# Mean nearest-neighbour distance and minimum direct gap calculated for single layers

Here the mean nearest-neighbour distance and minimum direct gap of 14 single layers are shown. Each value was calculated in VASP, with rev-vdW-DF2 as the method.

```
crystal      mean nearest-neighbour distance (Å)  minimum direct gap (eV)
CdSnCl4                                     2.70                      3.4
SbBrO                                       2.55                      2.7
P                                           2.26                      2.2
GeC                                         1.87                      2.0
GaIn3Se4                                    2.59                      1.6
InSe                                        2.67                      1.6
PtSnSe3S                                    2.51                      1.2
BiSb3Te2Se4                                 2.86                      1.1
Sc2TeSe2                                    2.74                      1.0
ScGeBiTe4                                   2.96                      0.9
NiSO                                        2.05                      0.9
WBr2O2                                      2.09                      0.8
GeSn3Se4                                    2.75                      0.7
As5P                                        2.44                      0.4
```

Of all crystals in the table, ScGeBiTe4 has the largest mean nearest-neighbour distance, 2.96 Å, while GeC has the smallest mean nearest-neighbour distance, 1.87 Å. No clear relation between mean nearest-neighbour distance and minimum direct gap can be seen in this table. Clearly different values of minimum direct gap are obtained for CdSnCl4 (3.4 eV) and InSe (1.6 eV), even though their mean nearest-neighbour distance is nearly the same (2.70 Å and 2.67 Å).